## Mean nearest-neighbour distance and surface energy of films with (001) faces

Listed below are 8 films with (001) faces with their mean nearest-neighbour distance and surface energy, as computed with PET-OMAD-S in UPET 0.3.1.

<table>
<tr><th>crystal</th><th>crystal structure</th><th>film</th><th>mean nearest-neighbour distance (Å)</th><th>surface energy (J/m²)</th></tr>
<tr><td>InBi(001)</td><td>P4/nmm</td><td>19.6 Å</td><td>3.085</td><td>0.2</td></tr>
<tr><td>Ag(001)</td><td>fcc</td><td>10.3 Å</td><td>2.842</td><td>1.2</td></tr>
<tr><td>LiScTe4(001)</td><td>P2_1/c</td><td>13.9 Å</td><td>2.801</td><td>0.3</td></tr>
<tr><td>Pt(001)</td><td>fcc</td><td>7.8 Å</td><td>2.718</td><td>2.1</td></tr>
<tr><td>MgInBr3(001)</td><td>Pnma</td><td>7.6 Å</td><td>2.713</td><td>0.1</td></tr>
<tr><td>LiZn(001)</td><td>Fd-3m</td><td>4.5 Å</td><td>2.633</td><td>0.9</td></tr>
<tr><td>HfP(001)</td><td>rock salt</td><td>10.5 Å</td><td>2.523</td><td>0.8</td></tr>
<tr><td>GaAs(001)</td><td>Pa-3</td><td>7.1 Å</td><td>2.429</td><td>0.3</td></tr>
</table>

- For these crystals, the mean nearest-neighbour distance and the surface energy appear unrelated.
- The largest and smallest values of the mean nearest-neighbour distance are those of InBi(001) (3.085 Å) and GaAs(001) (2.429 Å).
- Pt(001) and MgInBr3(001) differ little in mean nearest-neighbour distance, 2.718 Å compared with 2.713 Å, but considerably in surface energy, 2.1 J/m² compared with 0.1 J/m².